This page collects 9 crystals of space group Pmmm together with their densities of states near the Fermi level, which we calculated with rSCAN using VASP. Before these calculations, all structures were relaxed with PBEsol. The mean atomic mass in the table was not calculated but simply worked out from each formula.

| crystal | DOS within 0.2 eV of the Fermi level (states/eV per atom) | mean atomic mass (u) |
|---|---|---|
| TiVSi2 | 0.64 | 38.74 |
| Ti4AlGa3 | 0.67 | 53.45 |
| Ti3NbSi2Ge2 | 0.54 | 54.74 |
| Sc2ZrAs2S2 | 0.37 | 56.44 |
| TaNbMo2Si4 | 0.56 | 72.26 |
| Nb4AlGa3 | 0.45 | 75.97 |
| AlIn3As4 | 0.34 | 83.89 |
| Hf4AlGa3 | 0.63 | 118.76 |
| Pd3Pt3Si2 | 0.30 | 120.08 |

The density of states near the Fermi level ranges from 0.30 states/eV per atom for Pd3Pt3Si2 up to 0.67 states/eV per atom for Ti4AlGa3. Sorting the table by density of states near the Fermi level shows the mean atomic mass mostly falling, so crystals with a higher density of states near the Fermi level usually have a lower mean atomic mass. One exception to this is Hf4AlGa3, which has a higher density of states near the Fermi level than Sc2ZrAs2S2 (0.63 states/eV per atom against 0.37 states/eV per atom), yet its mean atomic mass of 118.76 u is higher than the 56.44 u of Sc2ZrAs2S2. Splitting the table helps here: the 3 crystals that contain titanium reach a mean density of states near the Fermi level of 0.62 states/eV per atom, and the remaining ones 0.44 states/eV per atom.